Computed Fermi velocity and volume per atom of crystals of three elements

Here we turn to 11 crystals of three elements. Their Fermi velocity and volume per atom, as listed in the table, come from calculations with r2SCAN performed in VASP. Unlike the other columns, the mean atomic mass requires no calculation, since it is fixed by the formula.

```
crystal     structure  mean Fermi velocity (×10⁵ m/s)  volume per atom (Å³)  mean atomic mass (u)
TiWC              R3m                             2.6                12.663                 81.24
TiGaNi2       Heusler                             3.1                12.409                 58.74
WMoC2            P3m1                             3.3                12.523                 75.95
ZrNbAg2          Amm2                             3.5                18.576                 99.97
IrMoSi   half-Heusler                             3.9                16.515                105.42
GeSnPb2          P3m1                             4.1                34.980                151.44
YIrC2            Amm2                             4.2                13.614                 76.29
Ni2HgGe       Heusler                             5.5                14.025                 97.65
In2NiSn       Heusler                             6.0                21.298                101.76
Zr2CN            R-3m                             8.5                12.590                 52.12
InAg2Au        P4/mmm                            12.4                18.439                131.88
```

Broadly speaking, volume per atom and mean atomic mass move together: the crystals whose volume per atom is larger mostly show a higher mean atomic mass. Counter to this trend, the volume per atom of ZrNbAg2 (18.576 Å³) is larger than that of IrMoSi (16.515 Å³), and yet the mean atomic mass of ZrNbAg2 (99.97 u) is lower than that of IrMoSi (105.42 u). Of the crystals listed, GeSnPb2 has the largest volume per atom, at 34.980 Å³, and TiGaNi2 the smallest, at 12.409 Å³. A mean volume per atom of 12.848 Å³ holds for the 4 crystals that contain carbon, and one of 19.463 Å³ for all other entries.